For 10 crystals of space group Ama2 that contain sulfur, I calculated the lattice parameter a, density and band gap with PBEsol in GPAW, and the results are in the table below. The band gaps here come from PBEsol, which usually gives smaller values than measurements do. These results don't settle which of the crystals can be made. A few of them exist only on paper.

```
crystal,a (Å),density (g/cm³),band gap (eV)
CuInS2,7.7651,4.84,0.00
AgGaS2,7.9152,4.68,0.00
InAgS2,8.1824,4.98,0.00
CuAg2AsS4,8.6910,4.96,0.00
In2CuAgS4,7.9389,4.91,0.00
Ga2HgS4,7.7186,4.91,0.58
In2CdS4,7.9558,4.44,0.95
ZnIn2S4,7.6961,4.30,1.25
ZnGa2S4,7.4559,3.82,1.47
TaTlCu2S4,7.2860,5.94,1.61
```

CuAg2AsS4 has the largest lattice parameter a in the table, at 8.6910 Å, and TaTlCu2S4 the smallest, at 7.2860 Å. Where the lattice parameter a is larger, the band gap tends to be smaller. Against this, In2CdS4 has a larger lattice parameter a than CuInS2 (7.9558 Å against 7.7651 Å), while its band gap is larger: 0.95 eV against 0.00 eV. Ga2HgS4 and ZnIn2S4 have nearly the same lattice parameter a (7.7186 Å and 7.6961 Å), but clearly different values of the band gap: 0.58 eV against 1.25 eV. On average, the lattice parameter a is 8.1819 Å for the 4 crystals that contain silver and 7.6463 Å for the others.